The following table gives Debye temperature and bulk modulus for 17 crystals of space group P6_3mc, as calculated by UPET at the PET-OMat-S level.

```
crystal    elastic Debye temperature (K)  bulk modulus (GPa)
K6ZnTe4                           147.66                  15
Na6ZnSe3S                         226.82                  26
AlGa2Bi3                          177.39                  36
Ge3Pb                             211.97                  44
ZnHgSe2                           189.89                  47
Na6MnO4                           376.72                  49
Ga2InAs3                          277.25                  54
LiFeN                             440.50                  75
ScAlAu                            298.29                  92
TiCrAlC                           686.37                 141
ScGa2N3                           536.98                 149
NbCrAlC                           593.95                 155
Si2SnC3                           735.86                 169
TiAlWC                            509.79                 173
TaSiC2                            466.83                 190
LuScOs4                           255.36                 224
TiRuWC                            436.92                 243
```

Debye temperature: maximum 735.86 K for Si2SnC3, minimum 147.66 K for K6ZnTe4. Bulk modulus and Debye temperature tend to rise together across the table.

LuScOs4 and TiCrAlC do not follow this tendency. The bulk modulus of LuScOs4 is higher (224 GPa vs. 141 GPa), yet its Debye temperature is lower than that of TiCrAlC (255.36 K vs. 686.37 K). Mean Debye temperature: 571.62 K for the 6 crystals that contain carbon, 285.35 K for the rest.